For 14 crystals that contain cobalt, the mean nearest-neighbour distance and density were calculated with PBEsol in the unnamed code and are given in the table. The mean atomic mass is not a calculated result. It follows from the formula.

\begin{tabular}{lrrrr}
\hline
crystal & structure & mean nearest-neighbour distance (Å) & mean atomic mass (u) & density (g/cm³) \\
\hline
CoSn & NiAs type & 2.56 & 89 & 8.97 \\
CoNi5Pt2 & Immm & 2.54 & 93 & 13.09 \\
CoCu2Ag & P2 & 2.54 & 73 & 9.73 \\
Al5Co2Pt3 & Cmmm & 2.51 & 84 & 10.54 \\
NbCoCu & Imma & 2.50 & 72 & 9.35 \\
LaCo2Ge2 & I4/mmm & 2.49 & 80 & 8.07 \\
Al4CoPt3 & R3 & 2.49 & 94 & 11.28 \\
Co3Pd & P-6m2 & 2.46 & 71 & 10.10 \\
TaCo3Cu2 & Cm & 2.44 & 81 & 11.38 \\
MgCo6Ge6 & P6/mmm & 2.42 & 63 & 8.21 \\
MgCo6Si5Ge & P-6m2 & 2.34 & 45 & 6.42 \\
CoNiSi4 & R-3m & 2.29 & 38 & 5.03 \\
Co2B & antifluorite & 2.07 & 43 & 7.80 \\
Co4BC & Fdd2 & 1.88 & 43 & 7.99 \\
\hline
\end{tabular}

On the whole, sorting by mean atomic mass also sorts by mean nearest-neighbour distance, with some departures. Al4CoPt3 and CoCu2Ag do not fit. The mean atomic mass is higher for Al4CoPt3 (94 u against 73 u), while the mean nearest-neighbour distance of Al4CoPt3 is smaller (2.49 Å against 2.54 Å).